Point defects in crystals that contain indium: distance to the site's neighbours, density of states near the Fermi level and change in volume per atom

Calculations with HISS in the unnamed code supply the distance to the site's neighbours, density of states near the Fermi level and change in volume per atom of 11 point defects in crystals that contain indium, and these values make up the table below.

```json
[
  {"crystal": "Nb3In", "crystal structure": "Pm-3n", "defect": "Ge-doped, cell of 32 atoms", "mean distance to neighbours (Å)": 2.8468, "DOS within 0.4 eV of the Fermi level (states/eV per atom)": 0.97, "change in volume (%)": -1.0},
  {"crystal": "Sc9ZrIn2", "crystal structure": "P4/mmm", "defect": "Y-doped, cell of 24 atoms", "mean distance to neighbours (Å)": 3.2862, "DOS within 0.4 eV of the Fermi level (states/eV per atom)": 0.94, "change in volume (%)": 1.3},
  {"crystal": "InPt7", "crystal structure": "Fm-3m", "defect": "Ga-doped, cell of 64 atoms", "mean distance to neighbours (Å)": 2.7541, "DOS within 0.4 eV of the Fermi level (states/eV per atom)": 0.85, "change in volume (%)": -0.5},
  {"crystal": "Sc6In2O", "crystal structure": "Fm-3m", "defect": "Cd-doped, cell of 36 atoms", "mean distance to neighbours (Å)": 3.1829, "DOS within 0.4 eV of the Fermi level (states/eV per atom)": 0.84, "change in volume (%)": -0.1},
  {"crystal": "InAs", "crystal structure": "rock salt", "defect": "Ge-doped, cell of 32 atoms", "mean distance to neighbours (Å)": 2.8888, "DOS within 0.4 eV of the Fermi level (states/eV per atom)": 0.43, "change in volume (%)": 0.5},
  {"crystal": "InTe", "crystal structure": "rock salt", "defect": "Ge-doped, cell of 32 atoms", "mean distance to neighbours (Å)": 3.0279, "DOS within 0.4 eV of the Fermi level (states/eV per atom)": 0.36, "change in volume (%)": -0.6},
  {"crystal": "Zr3InN2", "crystal structure": "P6_3/mmc", "defect": "B-doped, cell of 36 atoms", "mean distance to neighbours (Å)": 2.3143, "DOS within 0.4 eV of the Fermi level (states/eV per atom)": 0.36, "change in volume (%)": 1.4},
  {"crystal": "In2Pt", "crystal structure": "antifluorite", "defect": "Cd-doped, cell of 24 atoms", "mean distance to neighbours (Å)": 2.8002, "DOS within 0.4 eV of the Fermi level (states/eV per atom)": 0.34, "change in volume (%)": 0.0},
  {"crystal": "La4InTe3", "crystal structure": "I4/mmm", "defect": "Ga-doped, cell of 32 atoms", "mean distance to neighbours (Å)": 3.1467, "DOS within 0.4 eV of the Fermi level (states/eV per atom)": 0.31, "change in volume (%)": -0.7},
  {"crystal": "In7Pd3", "crystal structure": "Im-3m", "defect": "Pt-doped, cell of 40 atoms", "mean distance to neighbours (Å)": 2.7906, "DOS within 0.4 eV of the Fermi level (states/eV per atom)": 0.18, "change in volume (%)": 0.0},
  {"crystal": "ScInTe2", "crystal structure": "R3m", "defect": "Bi-doped, cell of 28 atoms", "mean distance to neighbours (Å)": 3.0305, "DOS within 0.4 eV of the Fermi level (states/eV per atom)": 0.10, "change in volume (%)": -0.5}
]
```

The change in volume per atom ranges from −1.0 % for Ge-doped Nb3In to 1.4 % for B-doped Zr3InN2. For these crystals, knowing the change in volume per atom tells us little about the distance to the site's neighbours.